# Calculated band gap and mean nearest-neighbour distance of films that contain oxygen

The table below holds 13 films that contain oxygen. Its columns give the band gap and mean nearest-neighbour distance. The values come from calculations with PBE in Quantum ESPRESSO.

```
crystal        crystal structure                    film  band gap (eV)  mean nearest-neighbour distance (Å)
Na2SeO(110)               P4/mmm                   8.2 Å            0.0                               2.4706
VO2(001)                P4_2/mnm                   4.3 Å            0.0                               1.8107
NbMnO4(100)                I-4m2                   5.9 Å            0.0                               1.8693
Si2SO3(100)                    –   8 Å, S at the surface            0.7                               1.8298
V2Mn2O7(110)                C2/m                  10.2 Å            0.8                               1.7947
ZnSnO3(11-20)                R3c                   8.0 Å            0.9                               1.9939
K4I2O(100)                I4/mmm                   5.4 Å            1.4                               2.8431
YIn3O6(0001)                   –  10 Å, Y at the surface            1.8                               2.1200
CaO(110)               rock salt                   3.4 Å            2.3                               2.1600
TiO2(001)                      –   9 Å, O at the surface            2.5                               1.8051
LiTaO3(11-20)                R3c                   7.8 Å            3.1                               1.9127
ScNbO4(001)               I4_1/a                  10.6 Å            3.3                               1.9221
HfO2(001)               I4_1/amd                   7.9 Å            3.8                               2.0679
```

In this table, knowing the band gap of a crystal tells us little about its mean nearest-neighbour distance.